For 17 crystals of three elements, the table gives the volume per atom and Young's modulus as calculated with PET-OMAD-S. The calculations were run in UPET.

<table>
<tr><th>crystal</th><th>volume per atom (Å³)</th><th>Young's modulus (GPa)</th></tr>
<tr><td>TiGaN2 (P4/mmm)</td><td>9.46</td><td>393.47</td></tr>
<tr><td>Na3LiTe2 (Pn-3m)</td><td>29.72</td><td>22.18</td></tr>
<tr><td>La2Y2Si3 (P-6m2)</td><td>30.50</td><td>31.60</td></tr>
<tr><td>ScZn2Au (Heusler)</td><td>15.75</td><td>110.84</td></tr>
<tr><td>Zr3TiH8 (I4/mmm)</td><td>8.48</td><td>52.55</td></tr>
<tr><td>HfNb7N8 (Pmmm)</td><td>10.60</td><td>400.69</td></tr>
<tr><td>LiCuI2 (Pmn2_1)</td><td>28.76</td><td>23.78</td></tr>
<tr><td>Tl2IBr (P4/mmm)</td><td>38.16</td><td>17.42</td></tr>
<tr><td>Ge4SeS3 (R-3m)</td><td>19.62</td><td>93.20</td></tr>
<tr><td>ZrTiC2 (C2/m)</td><td>11.36</td><td>375.51</td></tr>
<tr><td>MgWS4 (P2/c)</td><td>20.04</td><td>51.93</td></tr>
<tr><td>Zr2Hf5C7 (C2/m)</td><td>12.38</td><td>374.66</td></tr>
<tr><td>ZrTa2N3 (P-62m)</td><td>11.58</td><td>406.61</td></tr>
<tr><td>ZrCdAg2 (Heusler)</td><td>18.42</td><td>94.30</td></tr>
<tr><td>YInPd2 (Heusler)</td><td>18.70</td><td>85.02</td></tr>
<tr><td>CuPtSn2 (P-3m1)</td><td>19.24</td><td>98.50</td></tr>
<tr><td>Pb3SeS2 (Cmcm)</td><td>26.64</td><td>62.38</td></tr>
</table>

Crystals with a higher Young's modulus mostly have a smaller volume per atom. Compare ScZn2Au and Zr3TiH8: the Young's modulus is higher for ScZn2Au (110.84 GPa, against 52.55 GPa), but the volume per atom is larger (15.75 Å³, against 8.48 Å³). Taking the 3 crystals that contain nitrogen on their own, their Young's modulus averages 400.26 GPa, against 106.70 GPa for the rest. The Young's modulus ranges from 17.42 GPa for Tl2IBr to 406.61 GPa for ZrTa2N3.